### Calculated density, volume per atom, band gap and effective electron mass of crystals of space group P31m

The table below summarises the density, volume per atom, band gap and effective electron mass of 10 crystals of space group P31m. All values were obtained from PBE calculations performed in VASP 6.6.1.

\begin{tabular}{lrrrr}
\hline
crystal & density (g/cm³) & volume per atom (Å³) & band gap (eV) & electron mass (mₑ) \\
\hline
Ge6Sn3Te3SeS5 & 5.136 & 25.4 & 0.44 & 0.3 \\
ZnBe5Cd3Hg3S12 & 4.836 & 20.5 & 0.81 & 0.2 \\
Li3AlGa2O6 & 3.598 & 10.9 & 1.02 & 0.3 \\
Mg3Cd3Te5S & 4.502 & 33.2 & 1.27 & 0.1 \\
Si6GeC5 & 3.490 & 11.9 & 1.52 & 0.3 \\
Mg5ZnO6 & 3.211 & 12.2 & 2.93 & 0.3 \\
Tl3As5O9 & 4.961 & 22.3 & 3.02 & 1.2 \\
K3As5O9 & 2.880 & 21.6 & 3.02 & 0.7 \\
Rb3As5O9 & 3.378 & 22.4 & 3.05 & 0.6 \\
ScAl5N6 & 3.258 & 11.2 & 3.88 & 1.1 \\
\hline
\end{tabular}

Of the crystals considered, Tl3As5O9 has the largest effective electron mass, at 1.2 mₑ, whereas Mg3Cd3Te5S has the smallest, at 0.1 mₑ. A larger effective electron mass is, for the most part, accompanied by a larger band gap. Ge6Sn3Te3SeS5 and Mg3Cd3Te5S run counter to this tendency. The effective electron mass of Ge6Sn3Te3SeS5 (0.3 mₑ) exceeds that of Mg3Cd3Te5S (0.1 mₑ), whereas the band gap of Ge6Sn3Te3SeS5 (0.44 eV) is smaller than that of Mg3Cd3Te5S (1.27 eV). The 3 crystals that contain arsenic have a mean effective electron mass of 0.8 mₑ, compared with 0.4 mₑ for the remainder.

As is usual for PBE, the computed volumes are slightly too large and the densities correspondingly slightly too low.